The table below lists the minimum direct gap, electron affinity and ionisation energy of 7 films with (0001) faces, which I calculated with MS2 in GPAW. These values rest on structures that had already been relaxed, using PBE rather than the present method.

```
crystal         crystal structure                               film  minimum direct gap (eV)  electron affinity (eV)  ionisation energy (eV)
MgO(0001)                       –            11 Å, Mg at the surface                    3.680                   2.062                     5.7
Mg3Zn2O5(0001)                  –            11 Å, Zn at the surface                    2.140                   3.801                     5.9
Ge4H(0001)                      –   13 Å, H-capped, H at the surface                    0.450                   4.144                     4.6
GeO2(0001)                 P3_221                              9.6 Å                    3.894                   4.638                     8.5
Ge4Br(0001)                     –  13 Å, H-capped, Br at the surface                    0.355                   5.314                     5.7
Ge4Cl(0001)                     –  13 Å, H-capped, Cl at the surface                    0.376                   5.752                     6.1
Ge4F(0001)                      –   13 Å, H-capped, F at the surface                    0.347                   6.782                     7.1
```

At one end of the range in minimum direct gap stands GeO2(0001) with 3.894 eV, at the other Ge4F(0001) with 0.347 eV. Where the minimum direct gap is larger, the electron affinity is mostly smaller. Compare GeO2(0001) and Mg3Zn2O5(0001). The minimum direct gap is 3.894 eV for GeO2(0001) and 2.140 eV for Mg3Zn2O5(0001), the electron affinity 4.638 eV and 3.801 eV. Here the crystal with the larger minimum direct gap has the larger electron affinity, contrary to the trend. Among the 3 crystals that contain oxygen, the minimum direct gap averages 3.238 eV. Among the others it averages 0.382 eV.